SevenNet-0 calculations in SevenNet 0.13.0 gave the Poisson's ratio, bulk modulus, Young's modulus and density listed here for 6 crystals that contain boron.

| crystal | Poisson's ratio | bulk modulus (GPa) | Young's modulus (GPa) | density (g/cm³) |
|---|---|---|---|---|
| HfNbB2 (R-3m) | 0.337 | 234.25 | 229.5 | 9.092 |
| Al2In3BP6 (Cm) | 0.337 | 72.60 | 70.9 | 3.832 |
| La3Fe4Os4B6 (Fmm2) | 0.370 | 200.14 | 156.0 | 10.746 |
| Mg2Ni3B (R-3m) | 0.342 | 144.38 | 136.6 | 5.505 |
| Al4BSbAs4 (Imm2) | 0.308 | 68.97 | 79.6 | 4.027 |
| TaB2 (P6_3/mmc) | 0.310 | 295.11 | 335.7 | 11.364 |

- Crystals with a higher density mostly have a higher Young's modulus as well.
- La3Fe4Os4B6 and HfNbB2 are an exception. With 10.746 g/cm³ against 9.092 g/cm³, La3Fe4Os4B6 has the higher density, yet its Young's modulus of 156.0 GPa is lower than the 229.5 GPa of HfNbB2.
- The Young's modulus ranges from 70.9 GPa for Al2In3BP6 to 335.7 GPa for TaB2.